### Point defects in crystals that contain boron, maximum shift of a host atom and outward shift of the neighbours

Here are maximum shift of a host atom and outward shift of the neighbours for 12 point defects in crystals that contain boron. All values come from PET-OMat-S calculations run in UPET 0.3.1.

\begin{tabular}{lrrrr}
\hline
crystal & crystal structure & defect & max. shift of a host atom (Å) & mean outward shift of neighbours (Å) \\
\hline
Al2BN3 & – & B vacancy, sheet, cell of 23 atoms & 0.740 & 0.082 \\
B3Sb2P & P3m1 & P vacancy, +1\% biaxial strain in the (0001) plane, cell of 53 atoms & 0.494 & 0.338 \\
AlB4P5 & Cm & P vacancy (site 4 of 5), cell of 29 atoms & 0.412 & 0.311 \\
MoB4 & Immm & B vacancy, cell of 39 atoms & 0.334 & 0.136 \\
GaBSb2 & R3m & Ga-on-B antisite, cell of 28 atoms & 0.291 & 0.273 \\
GaB6As & C2 & As-on-Ga antisite (site 1 of 2), cell of 32 atoms & 0.227 & 0.001 \\
Mg3BN3 & P4/mmm & Mg vacancy (5-fold site), cell of 55 atoms & 0.192 & 0.172 \\
HfB2 & P6/mmm & B vacancy, cell of 53 atoms & 0.107 & 0.107 \\
MgAl3B8 & P6/mmm & Al vacancy (site 2 of 2), cell of 47 atoms & 0.101 & -0.006 \\
Fe2B & I4/mcm & B vacancy, cell of 23 atoms & 0.074 & -0.006 \\
Al2GaBN4 & Fmm2 & Ga-on-Al antisite (site 1 of 2), cell of 32 atoms & 0.060 & 0.053 \\
Mn2Co21B6 & Fm-3m & Co vacancy (12-fold site), cell of 28 atoms & 0.011 & -0.011 \\
\hline
\end{tabular}

The outward shift of the neighbours runs from −0.011 Å for the Co vacancy in Mn2Co21B6 up to 0.338 Å for the P vacancy in B3Sb2P. There is a general tendency for a larger maximum shift of a host atom to come with a larger outward shift of the neighbours. Compare the B vacancy in Al2BN3 with the Ga-on-B antisite in GaBSb2: maximum shift of a host atom is 0.740 Å and 0.291 Å, outward shift of the neighbours is 0.082 Å and 0.273 Å. So the B vacancy in Al2BN3 has the larger maximum shift of a host atom but the smaller outward shift of the neighbours. The As-on-Ga antisite in GaB6As also goes against the trend when compared with the B vacancy in HfB2. It has the larger maximum shift of a host atom, 0.227 Å to 0.107 Å, and still its outward shift of the neighbours of 0.001 Å is smaller than the 0.107 Å found for the B vacancy in HfB2.